# Table of maximum shift of a host atom and density of states near the Fermi level for point defects in crystals that contain germanium

None of the values in this table are measured. The maximum shift of a host atom and density of states near the Fermi level of these 10 point defects in crystals that contain germanium come from PBEsol calculations carried out in VASP.

```
crystal	crystal structure	defect	max. shift of a host atom (Å)	DOS within 0.4 eV of the Fermi level (states/eV per atom)
Si5GeC4	Cm	Si vacancy (site 5 of 5), cell of 29 atoms	1.9	0.019
Si5GeSnC5	Cm	Si vacancy (site 4 of 5), cell of 35 atoms	1.8	0.039
Si2GeC	P3m1	Ge vacancy (site 1 of 2), cell of 31 atoms	0.6	0.173
BeGeAs2	P3m1	H interstitial, cell of 37 atoms	0.3	0.117
Cu3Ge	P-6m2	O interstitial, cell of 37 atoms	0.2	0.275
PdPt3Si3Ge	Pm	Ge vacancy, cell of 31 atoms	0.1	0.250
W2Si3Ge	Pm	W vacancy (next to 1 Ge and 9 Si), cell of 23 atoms	0.1	0.142
Hf4Co7Ge6	Im-3m	Hf-on-Co antisite (6-fold site), cell of 34 atoms	0.1	0.510
Cr2GeC	P6_3/mmc	Ge vacancy, cell of 31 atoms	0.1	0.952
Ti3Co3Si2Ge	P-62m	Ge-on-Si antisite, cell of 27 atoms	0.1	0.731
```

In most cases, going to a crystal with a higher density of states near the Fermi level brings a smaller maximum shift of a host atom. A counterexample is the O interstitial in Cu3Ge, which has a higher density of states near the Fermi level than the W vacancy in W2Si3Ge (0.275 states/eV per atom against 0.142 states/eV per atom) and still a maximum shift of a host atom that is larger (0.2 Å against 0.1 Å). Averaged over the 4 crystals that contain carbon, the maximum shift of a host atom is 1.1 Å, compared with 0.1 Å for the remaining ones.